Computed volume per atom, longitudinal speed of sound and density for a set of crystals of space group P3m1

This table gives calculated volume per atom, longitudinal speed of sound and density for 7 crystals of space group P3m1. The method is PBE, and the program is VASP. PBE usually gives volumes slightly larger than measured, and so densities slightly too low.

| crystal | volume per atom (Å³) | longitudinal speed of sound (km/s) | density (g/cm³) |
|---|---|---|---|
| Zn4Te2SeS | 25.651 | 4.024 | 5.08 |
| CdHg2Se3 | 30.511 | 3.019 | 6.81 |
| Cd4TeSeS2 | 29.420 | 3.551 | 5.08 |
| Cd2HgS3 | 26.396 | 3.710 | 5.47 |
| Al3GaIn2As6 | 25.496 | 4.775 | 4.50 |
| ZnCd2Te2Se | 31.758 | 3.376 | 5.44 |
| TaNbAsP | 16.792 | 5.921 | 9.39 |

TaNbAsP has the highest longitudinal speed of sound in the table, 5.921 km/s, and CdHg2Se3 has the lowest, at 3.019 km/s. As a rule, though not without exceptions, a higher longitudinal speed of sound goes with a smaller volume per atom in this table.

The tendency does not hold for ZnCd2Te2Se and CdHg2Se3. The longitudinal speed of sound of ZnCd2Te2Se is higher (3.376 km/s against 3.019 km/s), but its volume per atom is larger (31.758 Å³ against 30.511 Å³). Averaged over the 4 crystals that contain cadmium, the longitudinal speed of sound is 3.414 km/s. For the remaining crystals it is 4.907 km/s.